Computed mean nearest-neighbour distance, surface energy and work function, films with (100) faces that contain silicon

Included here are 10 films with (100) faces that contain silicon, each with its mean nearest-neighbour distance, surface energy and work function. The calculations were carried out in Quantum ESPRESSO 7.5 at the PBEsol level.

| crystal | crystal structure | film | mean nearest-neighbour distance (Å) | surface energy (J/m²) | work function (eV) |
|---|---|---|---|---|---|
| Co2NiSi6(100) | I4/mmm | 7.5 Å | 2.292 | 1.88 | 5.1 |
| IrSi(100) | Pnma | 11.1 Å | 2.383 | 2.85 | 5.0 |
| PdPtSi2(100) | Pmn2_1 | 3.6 Å | 2.407 | 1.44 | 4.9 |
| Ni2Si(100) | Pnma | 4.9 Å | 2.284 | 2.12 | 4.9 |
| NiRuSi2(100) | P2_1 | 9.1 Å | 2.333 | 2.81 | 4.6 |
| WMoSi2Ge2(100) | C2/m | 8.0 Å | 2.575 | 2.13 | 4.5 |
| HfSiS(100) | P4/nmm | 5.3 Å | 2.536 | 1.95 | 4.5 |
| TiWSi2(100) | Pmn2_1 | 7.9 Å | 2.435 | 2.16 | 4.4 |
| HfSiO(100) | P4/nmm | 8.2 Å | 2.222 | 1.20 | 4.3 |
| MnCoSi(100) | Pnma | 8.4 Å | 2.283 | 2.58 | 4.1 |

IrSi(100) has the highest surface energy of all entries, at 2.85 J/m². At the other end is HfSiO(100), with 1.20 J/m². No consistent link between surface energy and mean nearest-neighbour distance is apparent in these data.